## Crystals that contain ruthenium: density and mean nearest-neighbour distance

In the following table I have gathered the density and mean nearest-neighbour distance of 10 crystals that contain ruthenium, which were obtained from PET-OMAD-S calculations carried out in UPET 0.3.1. The column for mean atomic mass follows from the formula alone and is therefore not a calculated result.

```
crystal            mean atomic mass (u)  density (g/cm³)  mean nearest-neighbour distance (Å)
TiV4RuW2O20 (Pm)                     37              4.0                                1.752
SrRu2O6 (P-31m)                      43              5.3                                1.993
Ni2PtRuSi4 (Pm)                      66              8.4                                2.339
Ru6SiGe2 (P-6)                       87             10.5                                2.398
AlRu4Si3 (Im-3m)                     64              8.6                                2.526
NiRu (P4/mmm)                        80             11.1                                2.564
Ti2NbRu3 (Cmmm)                      82              9.3                                2.659
LaRu4Sb12 (Im-3)                    118              8.4                                2.659
TiNb4Ru5 (P4/mmm)                    92             10.1                                2.689
RuMo (P4/mmm)                        99             11.4                                2.717
```

In most cases, the crystals with a larger mean nearest-neighbour distance are also the ones whose mean atomic mass is higher, so the two properties tend to rise together. An example that breaks the trend is NiRu, whose mean nearest-neighbour distance of 2.564 Å is larger than the 2.398 Å of Ru6SiGe2, but whose mean atomic mass of 80 u is lower than the 87 u of Ru6SiGe2. The mean nearest-neighbour distance ranges from 1.752 Å for TiV4RuW2O20, which has the smallest mean nearest-neighbour distance, up to 2.717 Å for RuMo, which has the largest mean nearest-neighbour distance.